We calculated the maximum atomic spin moment and ionisation energy of 8 films that contain chromium. The method was PBEsol. The program was GPAW 26.7.0. The results are collected in the table below.

| crystal | crystal structure | film | max. spin moment of an atom (μB) | ionisation energy (eV) |
|---|---|---|---|---|
| CrCdSe2(11-20) | R3m | 4.2 Å | 3.3 | 4.128 |
| CrO2(001) | P4_2/mnm | 5.8 Å | 2.5 | 6.134 |
| KCrS2(11-20) | R-3m | 7.2 Å | 2.8 | 3.265 |
| CrCdTeS(11-20) | P3m1 | 3.8 Å | 3.3 | 4.308 |
| CrAgS2(11-20) | R3m | 6.9 Å | 2.7 | 4.814 |
| CrAgTeSe(11-20) | R3m | 4.3 Å | 2.9 | 5.262 |
| LiCrPBr(11-20) | P3m1 | 7.0 Å | 3.2 | 4.615 |
| CrF3(10-10) | R-3c | 4.3 Å | 2.7 | 7.035 |

Let us start with the ionisation energy. CrF3(10-10) has the highest ionisation energy in the table, at 7.035 eV. KCrS2(11-20) has the lowest, at 3.265 eV. A pattern appears when we sort by maximum atomic spin moment. As the maximum atomic spin moment becomes larger, the ionisation energy mostly becomes lower. Some crystals may break the pattern. Here is one exception. The maximum atomic spin moment of CrCdTeS(11-20) is 3.3 μB, and that of KCrS2(11-20) is 2.8 μB. So CrCdTeS(11-20) has the larger maximum atomic spin moment. But the ionisation energy of CrCdTeS(11-20) is higher: 4.308 eV, compared with 3.265 eV for KCrS2(11-20). Some crystals contain sulfur. There are 3 of them. On average, their ionisation energy is 4.129 eV. For the others, the average is 5.435 eV.